### Crystals that contain lead: minimum optical phonon frequency and elastic constant C13

The table below lists the minimum optical phonon frequency and elastic constant C13 of 12 crystals that contain lead, calculated with PBEsol in the unnamed code.

```
crystal	min. optical phonon at Γ (cm⁻¹)	C13 (GPa)
Nb3SnPb2O9 (P-3m1)	-61.70	188.0
Pb6As3P (R-3m)	17.95	38.2
Pb2ClF3 (R3m)	38.25	29.8
SiGePb6O2 (P4/mmm)	-62.18	37.4
SrSn2PbO6 (P4/mmm)	-90.55	89.9
GePb (wurtzite)	20.07	26.4
Si5PbN8 (R-3m)	122.61	101.3
Ti3SnPb2O9 (P-3m1)	-168.97	125.4
Th3Pb2 (P4/mbm)	50.10	58.8
SrHf2PbO6 (P4/mmm)	-99.04	82.9
Sn4Pb (I-4m2)	23.94	30.0
BaTa2Al2Pb3O12 (I4mm)	41.86	114.6
```

The minimum optical phonon frequency and the elastic constant C13 vary largely independently of each other across the table. Splitting the table helps here: 6 crystals contain oxygen, with a mean minimum optical phonon frequency of -73.43 cm⁻¹, against 45.49 cm⁻¹ for the others. Looking at the minimum optical phonon frequency, Ti3SnPb2O9 is at the low end of the table with -168.97 cm⁻¹ and Si5PbN8 at the high end with 122.61 cm⁻¹.

Negative entries in the phonon table are how imaginary frequencies are written here. Where one appears, the structure is not stable as given.